This table contains calculated defect formation energy, outward shift of the neighbours and gap between filled and empty levels for 16 sulfur vacancies. Method: PBE. Code: VASP.

| crystal | crystal structure | defect | defect formation energy (eV) | mean outward shift of neighbours (Å) | gap between filled and empty levels (eV) |
|---|---|---|---|---|---|
| CaS | I4/mmm | S vacancy, −1.5% biaxial strain in the (001) plane, cell of 31 atoms | 0.41 | −0.02 | 0.2 |
| KS | P-62m | S vacancy (site 1 of 2), cell of 35 atoms | 0.90 | −0.87 | 1.5 |
| CdZnS2 | P3m1 | S vacancy (next to 3 Cd and 1 Zn), cell of 35 atoms | 1.90 | −0.27 | 1.7 |
| SnPb3S4 | P4/mmm | S vacancy (next to 5 Pb and 1 Sn), cell of 31 atoms | 1.92 | −0.08 | 0.0 |
| PbS | rock salt | S vacancy, cell of 31 atoms | 2.03 | −0.06 | 0.0 |
| MgPb2Se2S | P-3m1 | S vacancy, cell of 23 atoms | 2.04 | −0.08 | 0.6 |
| HfTiS4 | Pc | S vacancy (site 1 of 4), cell of 23 atoms | 2.16 | 0.20 | 0.0 |
| Zn2Cd4SeS5 | Cm | S vacancy (site 3 of 5), cell of 23 atoms | 2.35 | −0.22 | 1.4 |
| In2CdS4 | spinel | S vacancy, cell of 27 atoms | 2.41 | −0.23 | 0.6 |
| Cd3CoS4 | Amm2 | S vacancy (next to 2 Cd and 2 Co), cell of 31 atoms | 2.66 | 0.50 | 0.0 |
| NbReWS6 | – | S vacancy (next to 2 Nb and 1 W), sheet, cell of 26 atoms | 2.71 | −0.02 | 1.0 |
| Al4InCuS8 | R3m | S vacancy (next to 3 Al and 1 In), cell of 27 atoms | 2.81 | −0.12 | 0.0 |
| MgZn2CdS4 | Pm | S vacancy (next to 1 Cd, 2 Mg and 1 Zn), cell of 31 atoms | 3.30 | −0.22 | 2.0 |
| Zn5SeS4 | I-4 | S vacancy, cell of 29 atoms | 3.52 | −0.12 | 1.9 |
| Mg4TeSeS2 | Cmmm | S vacancy, cell of 31 atoms | 3.96 | 0.12 | 0.0 |
| Li5CuSO2 | P4/mmm | S vacancy, cell of 35 atoms | 4.61 | 0.02 | 0.3 |

Crystals with a larger outward shift of the neighbours tend to have a smaller gap between filled and empty levels. The trend does not hold for the S vacancy in NbReWS6 relative to the S vacancy in Al4InCuS8: outward shift of the neighbours −0.02 Å against −0.12 Å, gap between filled and empty levels 1.0 eV against 0.0 eV. The crystal with the larger outward shift of the neighbours thus has the larger gap between filled and empty levels. Each defect is neutral, and its energy counts the exchanged atoms against the pure elements.